**Calculated elastic constant C11 and formation energy of crystals that contain boron**

Ran 13 crystals that contain boron in SevenNet with SevenNet-l3i5. The table lists the resulting elastic constant C11 and formation energy.

| crystal | C11 (GPa) | formation energy (eV/atom) |
|---|---|---|
| Cr4FeCoB4 (P4/m) | 429.2 | -0.4562 |
| YB6 (Pm-3m) | 369.2 | -0.4066 |
| FeCoB2 (I-4m2) | 319.7 | -0.4042 |
| LuB6 (Pm-3m) | 365.1 | -0.3236 |
| FeW3B8 (P3m1) | 475.7 | -0.3143 |
| B4P3N (P6_3mc) | 324.8 | -0.2862 |
| LaSiB12 (P4/mmm) | 348.1 | -0.0477 |
| BAs (zinc blende) | 187.2 | -0.0334 |
| B5SbAs4 (R3m) | 203.7 | 0.0776 |
| InBN2 (P3m1) | 87.5 | 0.1303 |
| KSiB12 (P4/mmm) | 291.4 | 0.1797 |
| Pt2BC2 (I4/mmm) | 242.9 | 0.9494 |
| Au2BC2 (I4/mmm) | 183.6 | 1.1979 |

For formation energy, Au2BC2 is at the top with 1.1979 eV/atom and Cr4FeCoB4 at the bottom with -0.4562 eV/atom. Most crystals here follow one pattern. The higher the elastic constant C11, the lower the formation energy. A few break it. KSiB12 is an exception with respect to BAs. Its elastic constant C11 is higher (291.4 GPa against 187.2 GPa), but its formation energy is higher (0.1797 eV/atom against -0.0334 eV/atom). Same for FeW3B8 and YB6. FeW3B8 has the higher elastic constant C11, 475.7 GPa against 369.2 GPa. Its formation energy of -0.3143 eV/atom is still higher than the -0.4066 eV/atom of YB6. Elastic constant C11 is almost equal for BAs and Au2BC2, at 187.2 GPa and 183.6 GPa. But formation energy is -0.0334 eV/atom for BAs and 1.1979 eV/atom for Au2BC2. Average formation energy: -0.3916 eV/atom over the 3 crystals that contain iron, 0.1437 eV/atom over all others.